# Results for crystals of space group Pm-3m: elastic constant C12 and shear modulus

Here are 7 crystals of space group Pm-3m with their elastic constant C12 and shear modulus, calculated with MACE-MPA-0 using MACE 0.3.16.

| crystal | C12 (GPa) | shear modulus (GPa) |
|---|---|---|
| V3WC4 | 190.86 | 172 |
| TiFe3N | 154.99 | 83 |
| Ca3SnO | 38.32 | 44 |
| Sr3SnO | 25.87 | 37 |
| Ba3PbS4 | 18.69 | 25 |
| Ba3SnO | 23.67 | 24 |
| Li3InB | 1.61 | 16 |

The highest elastic constant C12 belongs to V3WC4 (190.86 GPa), while Li3InB has the lowest (1.61 GPa). Where the shear modulus is higher, the elastic constant C12 tends to be higher too. Compare Ba3PbS4 with Ba3SnO. The shear modulus of Ba3PbS4 is higher (25 GPa against 24 GPa), and still its elastic constant C12 of 18.69 GPa is lower than that of Ba3SnO, which is 23.67 GPa. The series Ca3SnO 38.32 GPa, Sr3SnO 25.87 GPa, Ba3SnO 23.67 GPa replaces one element by the next one down its group, and each step lowers the elastic constant C12.